# Calculated effective electron mass and effective hole mass for crystals that contain cadmium

The table gives effective electron mass and effective hole mass of 6 crystals that contain cadmium. These are calculated values, obtained with r2SCAN+D3(BJ)-ATM in the unnamed plane-wave code. Geometry relaxation was done with a different method, r2SCAN, before these calculations. Note on the mass column: it is taken from the formula and was not calculated.

| crystal | structure | electron mass (mₑ) | mean atomic mass (u) | hole mass (mₑ) |
|---|---|---|---|---|
| Zn5Cd2S7 | R3m | 0.194 | 55.44 | 0.6 |
| GaCd2AgS4 | I-42m | 0.165 | 66.33 | 0.5 |
| BaCdSO | Cmcm | 0.260 | 74.45 | 0.7 |
| Zn5Cd2Se7 | R3m | 0.117 | 78.89 | 0.4 |
| GaCd2AgSe4 | I-42m | 0.095 | 89.79 | 0.3 |
| Zn5Cd2Te7 | R3m | 0.108 | 103.21 | 0.3 |

The effective electron mass of BaCdSO is the largest in the set (0.260 mₑ). The effective electron mass of GaCd2AgSe4 is the smallest (0.095 mₑ). The trend is positive. Crystals whose effective electron mass is larger usually show a larger effective hole mass. Going down the group, with all else fixed, the effective electron mass drops steadily: Zn5Cd2S7 0.194 mₑ, Zn5Cd2Se7 0.117 mₑ, Zn5Cd2Te7 0.108 mₑ.